The density of states near the Fermi level and work function of films that contain copper

The table covers 16 films that contain copper. For each one it lists the density of states near the Fermi level and work function, as calculated in CP2K with PBE. The crystal structures were relaxed beforehand with a different method, PBEsol.

| crystal | crystal structure | film | DOS within 0.2 eV of the Fermi level (states/eV per atom) | work function (eV) |
|---|---|---|---|---|
| CuIr2(101) | I4/mcm | 7.1 Å | 1.09 | 4.7 |
| ScCu(010) | Cmcm | 14.8 Å | 0.89 | 3.4 |
| YCu(110) | CsCl type | 9.7 Å | 0.83 | 3.2 |
| CuO(101) | P4_2/mmc | 7.6 Å | 0.67 | 5.5 |
| Ni2Cu5(100) | C2/m | 8.2 Å | 0.65 | 4.6 |
| NiCuSe2S2(110) | P2/m | 5.8 Å | 0.60 | 5.0 |
| CuSe2(100) | Pnnm | 10.0 Å | 0.56 | 4.9 |
| Cu5Ir(100) | C2/m | 18.8 Å | 0.55 | 5.0 |
| Hf2Al3Cu(010) | Cm | 8.6 Å | 0.52 | 4.4 |
| CuAuSn2(010) | Imm2 | 10.5 Å | 0.52 | 4.5 |
| CdCuS2(11-20) | P3m1 | 7.6 Å | 0.49 | 5.7 |
| GaCuPtAs(11-20) | P3m1 | 7.6 Å | 0.41 | 4.7 |
| Al3Cu2Ir(100) | Cmmm | 4.2 Å | 0.37 | 4.8 |
| MgAl2Cu(001) | Cmcm | 14.1 Å | 0.37 | 4.2 |
| Al2Cu3(100) | C2/m | 10.6 Å | 0.29 | 4.6 |
| CuAu(100) | Pmmn | 5.6 Å | 0.29 | 4.8 |

If we sort the table by work function, CdCuS2(11-20) comes out on top with 5.7 eV and YCu(110) at the bottom with 3.2 eV. In this table there is no clear relation between work function and density of states near the Fermi level.